# The ionisation energy, electron affinity and band gap of films that contain zirconium, as calculated

For 7 films that contain zirconium, I calculated the ionisation energy, electron affinity and band gap with PBEsol in VASP 6.6.1, and the results are in the table below.

<table>
<tr><th>crystal</th><th>crystal structure</th><th>film</th><th>ionisation energy (eV)</th><th>electron affinity (eV)</th><th>band gap (eV)</th></tr>
<tr><td>ZrTiO4(010)</td><td>Pc</td><td>14.9 Å</td><td>7.18</td><td>4.199</td><td>2.98</td></tr>
<tr><td>Zr4P4C(100)</td><td>I4/mmm</td><td>4.6 Å</td><td>4.30</td><td>3.791</td><td>0.51</td></tr>
<tr><td>ZrO2(010)</td><td>Pca2_1</td><td>15.2 Å</td><td>7.09</td><td>3.688</td><td>3.40</td></tr>
<tr><td>ZrS2(010)</td><td>P2_1/c</td><td>9.5 Å</td><td>4.14</td><td>3.384</td><td>0.75</td></tr>
<tr><td>ZrHfC2(10-10)</td><td>R-3m</td><td>3.8 Å</td><td>3.63</td><td>3.250</td><td>0.38</td></tr>
<tr><td>ZrSiO4(100)</td><td>I4_1/amd</td><td>9.9 Å</td><td>7.50</td><td>3.250</td><td>4.25</td></tr>
<tr><td>Zr3Hf2O10(110)</td><td>–</td><td>7 Å, Hf at the surface</td><td>6.04</td><td>2.590</td><td>3.45</td></tr>
</table>

Looking at ionisation energy, ZrSiO4(100) comes out highest at 7.50 eV and ZrHfC2(10-10) lowest at 3.63 eV. There is a tendency for a higher ionisation energy to come with a larger band gap.

Against this, ZrTiO4(010) has a higher ionisation energy than Zr3Hf2O10(110) (7.18 eV against 6.04 eV), while its band gap is smaller: 2.98 eV against 3.45 eV. On average, the ionisation energy is 6.95 eV for the 4 crystals that contain oxygen and 4.02 eV for the others.